For 11 crystals that contain hafnium, the table gives the minimum direct gaps. These values come from calculations with HSE06@PBE, carried out in GPAW. The geometry of each crystal comes from an earlier relaxation with PBEsol. Unlike the other columns, the mean atomic mass needs no calculation beyond the chemical formula.

| crystal | structure | minimum direct gap (eV) | mean atomic mass (u) |
|---|---|---|---|
| HfS2 | P2_1/c | 2.12 | 81 |
| HfO2 | C2/m | 7.16 | 70 |
| RbLaHf2O6 | P4/mmm | 5.38 | 68 |
| Hf3SnO8 | P3m1 | 5.55 | 65 |
| HfSnO4 | P4/mmm | 2.51 | 60 |
| HfGeO3 | P4mm | 3.61 | 60 |
| HfIn2GeO7 | Cm | 4.14 | 54 |
| MgHfO3 | Pnma | 6.29 | 50 |
| Mg2HfSnO6 | I4/m | 3.87 | 44 |
| HfSi2SnO8 | Immm | 4.45 | 40 |
| MgHfAl2O6 | P4/mmm | 4.62 | 35 |

The largest minimum direct gap in the table belongs to HfO2, at 7.16 eV, and the smallest to HfS2, at 2.12 eV. If we set the mean atomic mass against the minimum direct gap, no clear pattern emerges for these crystals.